## Calculated surface energy and band gap of films that contain nitrogen

Each of the 17 films that contain nitrogen in the table was calculated with r2SCAN in GPAW 26.7.0, and the rows give the resulting surface energy and band gap.

<table>
<tr><th>crystal</th><th>crystal structure</th><th>film</th><th>surface energy (J/m²)</th><th>band gap (eV)</th></tr>
<tr><td>Sr4MgZnN4(100)</td><td>Cmmm</td><td>10.8 Å</td><td>0.543</td><td>0.53</td></tr>
<tr><td>ZrBN2Cl(100)</td><td>I-4m2</td><td>5.9 Å</td><td>0.753</td><td>2.13</td></tr>
<tr><td>Al3AsPN(010)</td><td>Imm2</td><td>5.5 Å</td><td>1.017</td><td>0.25</td></tr>
<tr><td>Hf2N2O(101)</td><td>I4/mmm</td><td>3.7 Å</td><td>1.104</td><td>3.42</td></tr>
<tr><td>ScInN2(010)</td><td>Pmmn</td><td>9.2 Å</td><td>1.113</td><td>1.73</td></tr>
<tr><td>B3P2N(100)</td><td>Imm2</td><td>9.0 Å</td><td>1.131</td><td>1.37</td></tr>
<tr><td>Ti2VN3(001)</td><td>I4/mmm</td><td>18.8 Å</td><td>1.170</td><td>0.00</td></tr>
<tr><td>GeSnN2(010)</td><td>Ima2</td><td>3.8 Å</td><td>1.192</td><td>1.21</td></tr>
<tr><td>AlBN2(11-20)</td><td>R3m</td><td>8.5 Å</td><td>1.320</td><td>3.04</td></tr>
<tr><td>TiNbN2(001)</td><td>I4_1/amd</td><td>10.7 Å</td><td>1.352</td><td>0.00</td></tr>
<tr><td>HfTiCN(110)</td><td>P4/mmm</td><td>6.6 Å</td><td>1.682</td><td>0.00</td></tr>
<tr><td>WN(11-20)</td><td>WC type</td><td>5.7 Å</td><td>1.800</td><td>0.00</td></tr>
<tr><td>Si2SnN4(010)</td><td>P2_1/m</td><td>6.1 Å</td><td>2.117</td><td>0.98</td></tr>
<tr><td>NbAlN2(11-20)</td><td>R-3m</td><td>8.7 Å</td><td>2.673</td><td>0.00</td></tr>
<tr><td>GeN2(110)</td><td>Pa-3</td><td>6.6 Å</td><td>2.716</td><td>0.00</td></tr>
<tr><td>ZrTi2N3(10-10)</td><td>P-3m1</td><td>5.3 Å</td><td>2.720</td><td>0.00</td></tr>
<tr><td>TaN(11-20)</td><td>WC type</td><td>13.2 Å</td><td>3.457</td><td>0.00</td></tr>
</table>

In most pairs of crystals, the one with the larger band gap has the lower surface energy. AlBN2(11-20) and Sr4MgZnN4(100) go against this tendency: AlBN2(11-20) has the larger band gap (3.04 eV against 0.53 eV), yet its surface energy is higher, 1.320 J/m² against 0.543 J/m². Of all crystals in the table, TaN(11-20) has the highest surface energy, at 3.457 J/m², and Sr4MgZnN4(100) the lowest, at 0.543 J/m².